Ionisation energy, electron affinity and minimum direct gap of films with (100) faces

The table lists ionisation energy, electron affinity and minimum direct gap for 20 films with (100) faces. All values were calculated with HSE06 in VASP. The calculations use structures relaxed beforehand with PBE.

```
crystal,crystal structure,film,ionisation energy (eV),electron affinity (eV),minimum direct gap (eV)
K2PdAs2(100),Cmcm,6.6 Å,2.49,1.16,1.3
La2Y3Sc5N10(100),–,"8 Å, La at the surface",2.70,2.26,0.4
SnPbSe2(100),P4/nmm,8.7 Å,4.80,3.43,1.4
Pb5Te2Se3(100),C2/m,19.4 Å,5.03,4.00,1.0
CaLaAlO4(100),I4mm,9.3 Å,5.40,1.56,3.9
Mg5Te2S3(100),I-4m2,4.3 Å,5.42,2.79,2.6
BaHCl(100),P4/nmm,11.1 Å,5.50,1.05,4.6
Si2PbC3(100),Imm2,6.5 Å,5.53,4.51,1.3
MgHg2Te2Se(100),I-4m2,6.9 Å,5.69,4.17,1.5
Al5AsP4(100),I-4,4.4 Å,5.91,4.48,1.6
Li3PSe4(100),I-42m,14.9 Å,5.96,3.75,2.3
SrBiBrO2(100),Cmcm,5.9 Å,7.12,3.55,3.6
YTaO4(100),I-4m2,8.0 Å,7.64,2.61,5.4
Ga2O3(100),–,"12 Å, Ga at the surface",8.25,4.48,3.8
TiSiO4(100),Cmmm,9.4 Å,8.58,6.49,2.1
CaTa2O6(100),P4_2/mnm,9.8 Å,8.65,4.26,4.4
CdSO4(100),Pmn2_1,6.6 Å,8.88,4.18,5.0
GeSnO4(100),P-42_1m,4.7 Å,9.69,5.55,4.2
SiGeO4(100),P-42_1m,8.7 Å,9.73,5.05,4.7
GeO2(100),rutile,11.2 Å,9.74,6.20,3.5
```

The largest minimum direct gap is that of YTaO4(100), at 5.4 eV. The smallest minimum direct gap is that of La2Y3Sc5N10(100), at 0.4 eV. The ionisation energy follows the minimum direct gap in most cases. A larger minimum direct gap tends to mean a higher ionisation energy.

BaHCl(100) goes against this: its minimum direct gap is larger than that of TiSiO4(100) (4.6 eV against 2.1 eV), yet its ionisation energy is lower (5.50 eV against 8.58 eV). A further case runs against the trend. YTaO4(100) has a larger minimum direct gap than GeO2(100) (5.4 eV and 3.5 eV). Even so, the ionisation energy of YTaO4(100) is lower than that of GeO2(100) (7.64 eV and 9.74 eV). The mean minimum direct gap is 4.1 eV over the 10 crystals that contain oxygen. Over the others it is 1.8 eV.